Computed formation energy and band gap for crystals of space group Pm that contain sulfur

Below are 12 crystals of space group Pm that contain sulfur with their formation energy and band gap. We computed them with PBE, using Quantum ESPRESSO 7.5. The mean atomic mass is not a calculated result. It follows from the formula.

| crystal | formation energy (eV/atom) | mean atomic mass (u) | band gap (eV) |
|---|---|---|---|
| BaSr7Zn4S12 | -1.677 | 58.20 | 2.4 |
| Cd2SeSO8 | -1.084 | 38.65 | 2.3 |
| Hf4TeS3O20 | -2.109 | 44.92 | 1.8 |
| Zn7HgSe4S4 | -0.664 | 68.90 | 1.0 |
| ZrHfTi2S8 | -1.341 | 51.83 | 0.6 |
| Pb4Te2SeS | -0.459 | 149.38 | 0.5 |
| Cd4Te2SeS | -0.522 | 101.98 | 0.3 |
| CdNi3Ge4S8 | -0.187 | 52.22 | 0.0 |
| Nb2AlCoS2 | -0.639 | 55.97 | 0.0 |
| TaNbS5 | -0.629 | 62.02 | 0.0 |
| MnCoTe2S2 | -0.228 | 72.20 | 0.0 |
| MnCrSO | -0.901 | 38.75 | 0.0 |

For the 3 crystals that contain oxygen, the band gap averages 1.4 eV. The remaining crystals average 0.5 eV. A larger band gap tends to go with a lower formation energy. Not all crystals follow this. Pb4Te2SeS has a larger band gap than MnCrSO, 0.5 eV against 0.0 eV. Its formation energy, -0.459 eV/atom, is still higher than the -0.901 eV/atom of MnCrSO. Cd4Te2SeS and Nb2AlCoS2 are also an exception. Cd4Te2SeS has the larger band gap (0.3 eV against 0.0 eV), but its formation energy is higher: -0.522 eV/atom against -0.639 eV/atom. Band gaps from PBE are usually smaller than measured ones.